Calculated maximum zone-centre phonon frequency without LO shift and mean nearest-neighbour distance for crystals that contain gallium

Each of the 8 crystals that contain gallium in the table was calculated with PBEsol in GPAW, and the columns give the maximum zone-centre phonon frequency without LO shift and mean nearest-neighbour distance that came out.

```
crystal     structure  max. phonon at Γ, no LO shift (cm⁻¹)  mean nearest-neighbour distance (Å)
GaBSb2          P-4m2                                   512                                2.400
Ga2AsP            R3m                                   357                                2.385
GaB2SbAs2       I-4m2                                   618                                2.214
GaSb         wurtzite                                   223                                2.642
AlGaCu2Se4        I-4                                   343                                2.402
SrGaSiH          P3m1                                  1108                                2.123
Ga2PtRh        P4/mmm                                   229                                2.633
Al2GaAs3         Imm2                                   356                                2.461
```

GaSb has the largest mean nearest-neighbour distance in the table, at 2.642 Å, and SrGaSiH has the smallest mean nearest-neighbour distance, at 2.123 Å. There is a tendency in the table: a larger mean nearest-neighbour distance mostly comes with a lower maximum zone-centre phonon frequency without LO shift. An example that breaks the trend is GaBSb2, which has a larger mean nearest-neighbour distance than Ga2AsP (2.400 Å and 2.385 Å) but a maximum zone-centre phonon frequency without LO shift that is higher (512 cm⁻¹ and 357 cm⁻¹).